**Computed work function and net spin moment per atom for films with (100) faces**

For each of 12 films with (100) faces, the table gives the work function and net spin moment per atom, computed with LDA using the SIESTA code. The crystal structures had already been relaxed with PBE before these calculations were made.

| crystal | crystal structure | film | work function (eV) | net moment per atom (μB) |
|---|---|---|---|---|
| FeCo(100) | Cmmm | 9.9 Å | 3.98 | 2.24 |
| Fe2CoNi(100) | Imm2 | 3.7 Å | 4.23 | 2.10 |
| Fe2Co5(100) | C2/m | 3.9 Å | 4.37 | 2.05 |
| Fe2Co3Ru(100) | – | 8 Å, Ru at the surface | 4.49 | 2.04 |
| MnFeNi2(100) | I-4m2 | 7.1 Å | 4.24 | 1.92 |
| Fe2Co3Pt(100) | – | 8 Å, Pt at the surface | 5.06 | 1.85 |
| Fe3Ni2Pt(100) | Cmmm | 5.5 Å | 4.74 | 1.79 |
| FeCoNi(100) | I4mm | 3.7 Å | 4.34 | 1.77 |
| Fe2As(100) | P4/nmm | 9.2 Å | 4.70 | 1.38 |
| CrGeTe2(100) | Pnnm | 13.6 Å | 4.60 | 1.00 |
| MnPBr(100) | Pca2_1 | 5.8 Å | 5.19 | 0.90 |
| VO2(100) | P4_2/mnm | 6.9 Å | 5.91 | 0.32 |

As a loose trend, the work function is smaller in those crystals whose net spin moment per atom is larger. The comparison of Fe2Co3Pt(100) with CrGeTe2(100) goes against the trend. With 1.85 μB to 1.00 μB, Fe2Co3Pt(100) has the larger net spin moment per atom, but with 5.06 eV to 4.60 eV, its work function is the larger of the two. For work function, VO2(100) sits at the upper end of the table with 5.91 eV and FeCo(100) at the lower end with 3.98 eV.